Below are the ionisation energy, electron affinity and band gap of 14 films with (11-20) faces. None of these numbers comes from experiment. They were all calculated in GPAW at the PBE level. Keep in mind where the structures come from. They were relaxed earlier with PBEsol.

<table>
<tr><th>crystal</th><th>crystal structure</th><th>film</th><th>ionisation energy (eV)</th><th>electron affinity (eV)</th><th>band gap (eV)</th></tr>
<tr><td>ScCuS2(11-20)</td><td>P3m1</td><td>5.6 Å</td><td>4.9</td><td>3.974</td><td>0.937</td></tr>
<tr><td>GeSe(11-20)</td><td>R3m</td><td>11.7 Å</td><td>4.7</td><td>4.008</td><td>0.679</td></tr>
<tr><td>Zn2Cd2S3O(11-20)</td><td>–</td><td>8 Å, O at the surface</td><td>5.9</td><td>4.035</td><td>1.834</td></tr>
<tr><td>Ga2AsP(11-20)</td><td>R3m</td><td>5.9 Å</td><td>5.2</td><td>4.894</td><td>0.280</td></tr>
<tr><td>AlIn2Sb3(11-20)</td><td>P3m1</td><td>6.8 Å</td><td>4.6</td><td>4.401</td><td>0.157</td></tr>
<tr><td>KTlBr2(11-20)</td><td>P-3m1</td><td>6.8 Å</td><td>5.3</td><td>2.396</td><td>2.866</td></tr>
<tr><td>Si3SnC4(11-20)</td><td>P3m1</td><td>8.0 Å</td><td>4.8</td><td>4.363</td><td>0.482</td></tr>
<tr><td>GaInAsP(11-20)</td><td>R3m</td><td>8.1 Å</td><td>5.1</td><td>3.882</td><td>1.232</td></tr>
<tr><td>Al3SbAs2(11-20)</td><td>P3m1</td><td>10.3 Å</td><td>5.0</td><td>4.482</td><td>0.548</td></tr>
<tr><td>Hg2TeSe(11-20)</td><td>R3m</td><td>6.7 Å</td><td>5.0</td><td>4.314</td><td>0.733</td></tr>
<tr><td>In2TeC(11-20)</td><td>R3m</td><td>7.9 Å</td><td>4.7</td><td>3.972</td><td>0.701</td></tr>
<tr><td>SrZn2SbAs(11-20)</td><td>P3m1</td><td>6.5 Å</td><td>3.8</td><td>3.179</td><td>0.641</td></tr>
<tr><td>Cs2PtC2(11-20)</td><td>P-3m1</td><td>11.2 Å</td><td>2.0</td><td>1.153</td><td>0.825</td></tr>
<tr><td>Mg3P2(11-20)</td><td>P-3m1</td><td>12.4 Å</td><td>4.3</td><td>3.318</td><td>0.975</td></tr>
</table>

Start with the extremes. Ga2AsP(11-20) has the largest electron affinity in the table, at 4.894 eV. Cs2PtC2(11-20) has the smallest, at 1.153 eV. A rough rule holds in this set. A larger electron affinity tends to come with a smaller band gap. Treat it as a tendency only. Here is a case that breaks the rule. Zn2Cd2S3O(11-20) has an electron affinity of 4.035 eV, SrZn2SbAs(11-20) one of 3.179 eV. So the electron affinity is larger for Zn2Cd2S3O(11-20). Its band gap is 1.834 eV, though, and that is larger than 0.641 eV for SrZn2SbAs(11-20). A further case is GaInAsP(11-20) versus Cs2PtC2(11-20). GaInAsP(11-20) has the larger electron affinity, 3.882 eV compared with 1.153 eV. Even so, its band gap is larger. It comes to 1.232 eV, while Cs2PtC2(11-20) has 0.825 eV. Take Zn2Cd2S3O(11-20) and In2TeC(11-20). By electron affinity they are almost twins, at 4.035 eV and 3.972 eV. By band gap they differ clearly, at 1.834 eV and 0.701 eV.